Computed formation energy, density and minimum optical phonon frequency for crystals that contain sulfur

Below are 11 crystals that contain sulfur. The columns give their formation energy, density and minimum optical phonon frequency. These values come from PET-OMat-S+D3(BJ) calculations in UPET.

| crystal | formation energy (eV/atom) | density (g/cm³) | min. optical phonon at Γ (cm⁻¹) |
|---|---|---|---|
| InBiS3 (R3m) | -0.5643 | 5.89 | 45.6 |
| Lu2ZnS4 (spinel) | -1.8037 | 5.86 | 48.4 |
| In2AgAuS4 (P222_1) | -0.4115 | 5.71 | -29.4 |
| ZrHf3S8 (P-3m1) | -1.6980 | 5.66 | 58.8 |
| Zn4TeSe2S (Pm) | -0.6159 | 5.20 | 39.5 |
| Zn4TeSe2S (P-42m) | -0.6129 | 5.19 | 60.8 |
| Zn5Te2SeS2 (Imm2) | -0.5975 | 5.15 | 41.7 |
| MoS2 (P6_3/mmc) | -1.0114 | 5.07 | 27.7 |
| Ga4TeSe2S (P2/m) | -0.5104 | 4.92 | 15.8 |
| Sn4SeS7 (P3m1) | -0.5212 | 4.67 | 18.2 |
| Al5CuS8 (F-43m) | -1.1299 | 3.12 | 122.1 |

The minimum optical phonon frequency mostly falls as the formation energy grows. A few crystals may break this pattern. InBiS3 and MoS2 go against this tendency. InBiS3 has the higher formation energy, -0.5643 eV/atom against -1.0114 eV/atom. Yet its minimum optical phonon frequency is higher, 45.6 cm⁻¹ against 27.7 cm⁻¹.

Read each negative frequency in the table as an imaginary one. Imaginary frequencies indicate that this arrangement of atoms is not stable. These results do not tell us whether every crystal here can be made. Some of them exist only on paper.